For 13 crystals that contain molybdenum, the following table gives the mean nearest-neighbour distance, density of states near the Fermi level and formation energy. These values come from calculations with PBEsol, carried out in VASP. The mean atomic mass given in the table is not a result of the calculations but follows directly from the chemical formula.

```
crystal            mean atomic mass (u)  mean nearest-neighbour distance (Å)  DOS within 0.2 eV of the Fermi level (states/eV per atom)  formation energy (eV/atom)
WMo2N (P6_3/mmc)                  97.44                                2.296                                                        0.7                       −0.08
Ta3MoN2 (P3m1)                   111.14                                2.140                                                        0.5                       −0.77
IrRu5WMo (Amm2)                  122.17                                2.667                                                        0.8                       −0.15
Ta2VMoC2 (P3m1)                   88.80                                2.112                                                        0.4                       −0.49
LiMoN2 (R-3m)                     32.73                                2.090                                                        0.5                       −0.63
K2ZrMoO6 (P4/mmm)                 36.14                                2.132                                                        0.1                       −2.45
Al3Mo2 (Fmmm)                     54.57                                2.664                                                        0.4                       −0.01
AlMo (R-3m)                       61.47                                2.763                                                        0.6                        0.00
CuMo (R-3m)                       79.75                                2.643                                                        0.7                        0.34
VMoSi4 (F222)                     43.21                                2.489                                                        0.5                       −0.54
AlNi2Mo (Heusler)                 60.08                                2.530                                                        0.8                       −0.20
Nb2Mo3N5 (P-6m2)                  54.37                                2.178                                                        0.4                       −0.86
VMo2N (P6_3/mmc)                  64.21                                2.253                                                        0.8                       −0.09
```

CuMo stands out with a formation energy of 0.34 eV/atom, the highest in the table, while the formation energy of K2ZrMoO6, at −2.45 eV/atom, is the lowest. A general trend links the two properties, in that a larger mean nearest-neighbour distance usually comes with a higher formation energy. Compare Nb2Mo3N5 with Ta2VMoC2: Nb2Mo3N5 has the larger mean nearest-neighbour distance, 2.178 Å against 2.112 Å, while its formation energy of −0.86 eV/atom is lower than the −0.49 eV/atom of Ta2VMoC2. A close similarity in mean nearest-neighbour distance does not guarantee one in formation energy. Ta3MoN2 (2.140 Å) and K2ZrMoO6 (2.132 Å) are a case in point, with a formation energy of −0.77 eV/atom and −2.45 eV/atom.